Crystals that contain tantalum compared by density of states near the Fermi level and volume per atom

Here 6 crystals that contain tantalum appear with their density of states near the Fermi level and volume per atom, each computed with SOGGA11 using VASP 6.6.1.

<table>
<tr><th>crystal</th><th>structure</th><th>DOS within 0.2 eV of the Fermi level (states/eV per atom)</th><th>volume per atom (Å³)</th></tr>
<tr><td>TaAs</td><td>rock salt</td><td>0.8</td><td>18.7</td></tr>
<tr><td>TaWSiC</td><td>R3m</td><td>0.7</td><td>14.0</td></tr>
<tr><td>TaP</td><td>rock salt</td><td>0.7</td><td>16.7</td></tr>
<tr><td>TaMo7</td><td>P4/mmm</td><td>0.5</td><td>15.9</td></tr>
<tr><td>TaN</td><td>rock salt</td><td>0.4</td><td>10.6</td></tr>
<tr><td>Ta3MoN4</td><td>P-6m2</td><td>0.4</td><td>10.6</td></tr>
</table>

Crystals with a larger volume per atom mostly have a higher density of states near the Fermi level as well. TaMo7 breaks the pattern relative to TaWSiC. Its volume per atom is larger (15.9 Å³ against 14.0 Å³), and still its density of states near the Fermi level is lower (0.5 states/eV per atom against 0.7 states/eV per atom). The volume per atom increases steadily along TaN 10.6 Å³, TaP 16.7 Å³, TaAs 18.7 Å³, where only one element moves down its group.